## Computed band gap and density across crystals of four elements

The band gap and density of 11 crystals of four elements were computed in SIESTA at the LDA level and are listed here.

| crystal | band gap (eV) | density (g/cm³) |
|---|---|---|
| ZrTiNi2Si4 (Pm) | 0.000 | 5.814 |
| TaPtAs2I2 (Pm) | 0.000 | 8.857 |
| GeSnSeS3 (P3m1) | 0.000 | 4.806 |
| ZrZn4Sb2P2 (P4/mmm) | 0.000 | 5.944 |
| BaSnSO2 (P4/mmm) | 0.000 | 6.061 |
| Ge4SnTe4Se (Cm) | 0.331 | 6.349 |
| InCdPS (R3m) | 0.791 | 4.893 |
| Al4In4Se5S3 (Pm) | 0.961 | 4.378 |
| AlInAsP (Pm) | 1.005 | 4.313 |
| Al2CuAgO4 (P-6m2) | 1.427 | 5.901 |
| MgCdSn2O6 (R3) | 1.648 | 6.573 |

In this table, the density and the band gap show no clear relation.

Some of these crystals exist only on paper, and calculations of this kind do not show which can be made.